## Table of volume per atom and density for crystals that contain beryllium

Listed below are 17 crystals that contain beryllium with their volume per atom and density, as obtained from PBE calculations in VASP. The column for the mean atomic mass is derived from the chemical formula of each crystal.

\begin{tabular}{lrrrr}
\hline
crystal & structure & mean atomic mass (u) & volume per atom (Å³) & density (g/cm³) \\
\hline
La2BeSe4 & R3m & 86 & 45.07 & 3.2 \\
Sc4Be & Pm-3m & 38 & 23.63 & 2.7 \\
BeCd3S4 & P-43m & 59 & 22.75 & 4.3 \\
BeSe2 & P3m1 & 56 & 19.55 & 4.7 \\
DyBe & P6\_3/mmc & 86 & 19.52 & 7.3 \\
LaBe2 & Pmmn & 52 & 17.59 & 4.9 \\
BeGa3 & Cu3Au type & 55 & 16.36 & 5.5 \\
Be2Te & CdI2 type & 49 & 16.03 & 5.0 \\
BeGa2 & I4\_1/amd & 49 & 14.20 & 5.8 \\
MgBe2SO2 & P3m1 & 18 & 13.01 & 2.3 \\
NaBe4 & P2\_1/m & 12 & 12.69 & 1.5 \\
HfBe3 & Cu3Au type & 51 & 12.43 & 6.9 \\
BeGa2C2 & I4/mmm & 34 & 11.36 & 5.0 \\
Be2SeO4 & I-42m & 23 & 10.30 & 3.7 \\
Be2H & P-1 & 6 & 6.98 & 1.5 \\
BeH2 & Imm2 & 4 & 6.40 & 1.0 \\
BeH3 & Cu3Au type & 3 & 4.24 & 1.2 \\
\hline
\end{tabular}

Among the listed crystals, the volume per atom of La2BeSe4 is largest and that of BeH3 is smallest, with 45.07 Å³ and 4.24 Å³ respectively. The volume per atom and the mean atomic mass largely increase together: the higher the mean atomic mass, the larger the volume per atom in most cases. Against this tendency, the volume per atom of BeGa3 (16.36 Å³) is smaller than that of Sc4Be (23.63 Å³), even though the mean atomic mass of BeGa3 (55 u) is higher than that of Sc4Be (38 u).